**Calculated net spin moments per atom of crystals of three elements**

The calculations used PBEsol as implemented in CP2K. They were carried out for 8 crystals of three elements. The table gives the resulting net spin moments per atom. Before these calculations, all structures were relaxed with r2SCAN. Mean atomic masses come from the formulas alone. No calculation was needed for them.

```
crystal,mean atomic mass (u),net moment per atom (μB)
ZrMnO3 (R-3),38.83,0.000
MoSnO4 (I4_1md),46.44,0.000
CaRuO3 (Pnma),37.83,0.000
Co4RuMo3 (C2),78.08,0.000
Ca2RhO4 (Cmce),35.29,0.094
RbV2O5 (Pmmn),33.42,0.125
MnRu5Sn6 (C2/m),106.05,0.418
Mn3WO6 (R-3),44.46,1.500
```

The 3 crystals that contain manganese have a mean net spin moment per atom of 0.639 μB. The others have a mean of 0.044 μB. In this table, the mean atomic mass does not follow the net spin moment per atom in any clear way.